Crystals of space group Pm-3m that contain bismuth: calculated density and lattice parameter a

The table below lists the density and lattice parameter a of 9 crystals of space group Pm-3m that contain bismuth, all calculated with PBE in VASP 6.6.1.

```
crystal     density (g/cm³)  a (Å)
Sr4Bi                   3.2  6.609
Bi4C                   10.6  5.103
PrBi3H                 10.0  5.042
Pb3Bi2                  7.8  6.054
Al3BiO                  5.6  4.495
BiO4                    6.2  4.177
NaHf3NbBi3             10.1  5.947
Ge3BiH4                 6.8  4.726
Bi4Se3                  7.8  6.117
```

No clear connection between the lattice parameter a and the density emerges from these data. The lattice parameter a spans a range from 4.177 Å for BiO4 to 6.609 Å for Sr4Bi.